# Calculated values of outward shift of the neighbours and maximum gap near the Fermi level for point defects in crystals that contain carbon

In the following table you will find 12 point defects in crystals that contain carbon together with their outward shift of the neighbours and maximum gap near the Fermi level. All of these numbers were calculated with r2SCAN in the unnamed code.

```
crystal   crystal structure                                                      defect  mean outward shift of neighbours (Å)  max. gap near the Fermi level (eV)
ZrSiC2                 P3m1                  Si vacancy (site 2 of 2), cell of 31 atoms                                 0.466                                1.09
MnCO3                  R-3c                                 C vacancy, cell of 39 atoms                                 0.409                                1.12
TiSiC2                   Cm                  Ti vacancy (site 5 of 5), cell of 39 atoms                                 0.376                                0.62
HfSi4C5                 I-4  Si-on-C antisite (next to 1 Hf and 3 Si), cell of 40 atoms                                 0.336                                1.33
Si7SnC8                  Pm            Si-on-C antisite (site 3 of 8), cell of 32 atoms                                 0.211                                1.15
B4C                    R-3m           B vacancy (next to 5 B and 1 C), cell of 59 atoms                                 0.075                                0.41
HC2N3                Cmc2_1                                 H vacancy, cell of 47 atoms                                 0.073                                3.56
ZnCO3                  R-3c                                 C vacancy, cell of 39 atoms                                -0.004                                2.58
SiC                wurtzite                                 C vacancy, cell of 47 atoms                                -0.026                                1.48
ZnCdC2O6                R-3                                 O vacancy, cell of 39 atoms                                -0.111                                3.41
Si4SnC5                P3m1                         Si-on-Sn antisite, cell of 40 atoms                                -0.184                                1.34
Si5SnC6                P3m1                         Si-on-Sn antisite, cell of 48 atoms                                -0.190                                1.58
```

The outward shift of the neighbours ranges from -0.190 Å for the Si-on-Sn antisite in Si5SnC6 to 0.466 Å for the Si vacancy in ZrSiC2. On the whole, the outward shift of the neighbours is smaller where the maximum gap near the Fermi level is larger, though not in every case. The tendency does not hold for the H vacancy in HC2N3 and the Si-on-Sn antisite in Si4SnC5. The maximum gap near the Fermi level of the H vacancy in HC2N3 is 3.56 eV and that of the Si-on-Sn antisite in Si4SnC5 is 1.34 eV, but the outward shift of the neighbours of the H vacancy in HC2N3, 0.073 Å, is larger than the -0.184 Å of the Si-on-Sn antisite in Si4SnC5.